**Computed elastic constant C44, elastic constant C33 and volume per atom of crystals that contain silicon**

In this experiment 8 crystals that contain silicon were calculated with SevenNet-l3i5 in SevenNet 0.13.0, and their elastic constant C44, elastic constant C33 and volume per atom are set out below.

```
crystal,C44 (GPa),C33 (GPa),volume per atom (Å³)
TaSi2C3 (P3m1),48.7,366.5,11.703
FeCoSi4 (R-3m),26.7,227.4,12.891
V2Mn2SiGe (P4mm),64.0,404.1,12.969
YGaSi (P-62m),27.9,120.9,20.102
CoNiPt2Si8 (R3m),13.1,209.6,14.471
Mg3ZnSi4N8 (R-3m),80.5,448.6,8.689
Ir8Si7Ge (R3),33.0,287.5,13.659
ZnCr4SiC2 (P-6m2),44.0,376.6,10.880
```

YGaSi shows the largest volume per atom in the table (20.102 Å³), Mg3ZnSi4N8 the smallest (8.689 Å³). The elastic constant C33 and the volume per atom broadly run against each other: crystals whose elastic constant C33 is higher mostly have a smaller volume per atom. A departure from this is found for V2Mn2SiGe and TaSi2C3. Although the elastic constant C33 of V2Mn2SiGe is higher (404.1 GPa versus 366.5 GPa), its volume per atom is larger (12.969 Å³ versus 11.703 Å³).